# Crystals of space group P31m that contain nitrogen: lattice parameter a and shear modulus

Calculations with PET-OMAD-S in UPET gave the lattice parameter a and shear modulus shown here. The set covers 14 crystals of space group P31m that contain nitrogen. The column of mean atomic mass needs no calculation. The formula fixes it.

| crystal | a (Å) | mean atomic mass (u) | shear modulus (GPa) |
|---|---|---|---|
| Al6PN5 | 5.6130 | 22 | 92.2 |
| Mg2ZnSi3N6 | 5.3113 | 24 | 88.5 |
| B6SbP2N3 | 5.1182 | 24 | 101.2 |
| Al6AsN5 | 5.6505 | 26 | 88.5 |
| Mg3SiGe2N6 | 5.4840 | 28 | 77.9 |
| Sc5AlN6 | 6.2745 | 28 | 74.4 |
| Al6As2PN3 | 6.0600 | 32 | 37.4 |
| Y2Sc3Al3InN9 | 5.4408 | 35 | 126.1 |
| Ga6PN5 | 5.7022 | 43 | 89.6 |
| Al2GaIn3N6 | 5.7567 | 46 | 68.8 |
| Al3Ga3As5N | 6.6442 | 57 | 41.7 |
| TaVN2 | 5.0454 | 65 | 167.4 |
| TaNbCN | 5.1475 | 75 | 162.2 |
| HfWCN | 5.1383 | 97 | 175.4 |

The shear modulus is highest for HfWCN and lowest for Al6As2PN3. The two values are 175.4 GPa and 37.4 GPa. A higher shear modulus usually goes with a smaller lattice parameter a in this table. The trend fails for Ga6PN5 against Mg3SiGe2N6. Shear modulus: 89.6 GPa and 77.9 GPa. Lattice parameter a: 5.7022 Å and 5.4840 Å. The lattice parameter a of Ga6PN5 is larger despite the higher shear modulus. Split the table by whether the crystals contain arsenic. The 3 that do have a mean shear modulus of 55.9 GPa. The others have 111.2 GPa.

Calculations like these do not tell whether a crystal can actually be made. Several of the crystals here exist only on paper.